Here you find 6 crystals that contain hafnium, each with its minimum direct gap, effective electron mass and effective hole mass. These numbers come from rev-vdW-DF2 calculations run in CP2K 2026.2. All calculations start from structures relaxed beforehand with PBE+D3(BJ).

```
crystal    structure  minimum direct gap (eV)  electron mass (mₑ)  hole mass (mₑ)
ZrHfN2Cl2       C2/m                     2.32                 0.9           0.953
ZrHfSn2S8         Pm                     1.12                 0.7           0.559
ZrHfSnS6        P3m1                     1.50                 0.5           0.666
HfPtS4          P2/m                     0.92                 0.4           0.570
HfSe2      CdI2 type                     1.38                 0.4           0.368
ZrHfSi2O8       Amm2                     3.09                 0.4           1.404
```

Crystals with a larger effective hole mass mostly have a larger minimum direct gap as well. HfPtS4 and HfSe2 go against this tendency. With an effective hole mass of 0.570 mₑ, HfPtS4 is above HfSe2 (0.368 mₑ), while the minimum direct gap of HfPtS4, 0.92 eV, is smaller than that of HfSe2, 1.38 eV. The minimum direct gap is largest for ZrHfSi2O8 (3.09 eV) and smallest for HfPtS4 (0.92 eV).